# Calculated bulk modulus, Young's modulus and maximum zone-centre phonon frequency without LO shift of crystals of space group P3m1 that contain sulfur

Using MACE at the MACE-MPA-0 level, the bulk modulus, Young's modulus and maximum zone-centre phonon frequency without LO shift were computed for 13 crystals of space group P3m1 that contain sulfur, and the table below reports them.

| crystal | bulk modulus (GPa) | Young's modulus (GPa) | max. phonon at Γ, no LO shift (cm⁻¹) |
|---|---|---|---|
| Mg4TeSe2S | 45.8 | 42.4 | 352.7 |
| BeCdSeS | 57.8 | 60.6 | 516.6 |
| In2CS | 41.5 | 47.7 | 445.0 |
| LiAlS2 | 43.4 | 48.4 | 559.6 |
| Ca2CdHgS4 | 40.2 | 20.7 | 297.8 |
| Mg2HgS3 | 53.5 | 47.5 | 373.3 |
| ZnHgS2 | 56.7 | 55.7 | 300.9 |
| Mg2ZnS3 | 59.6 | 59.4 | 366.9 |
| Mg3Cd5SeS7 | 50.4 | 41.3 | 349.5 |
| LaGd3S6 | 65.4 | 48.4 | 273.2 |
| ZnCd2S3 | 54.2 | 48.8 | 302.5 |
| Al2CS | 106.3 | 142.3 | 705.5 |
| Mn2BeSeS2 | 37.5 | 35.8 | 497.9 |

The two properties tend to move together: where the Young's modulus is higher, the bulk modulus is usually higher too. The comparison between In2CS and Mg3Cd5SeS7 departs from this pattern, since In2CS has the higher Young's modulus, 47.7 GPa against 41.3 GPa, while its bulk modulus is lower, 41.5 GPa against 50.4 GPa. Among all entries, Al2CS shows the highest bulk modulus and Mn2BeSeS2 the lowest bulk modulus, with values of 106.3 GPa and 37.5 GPa respectively.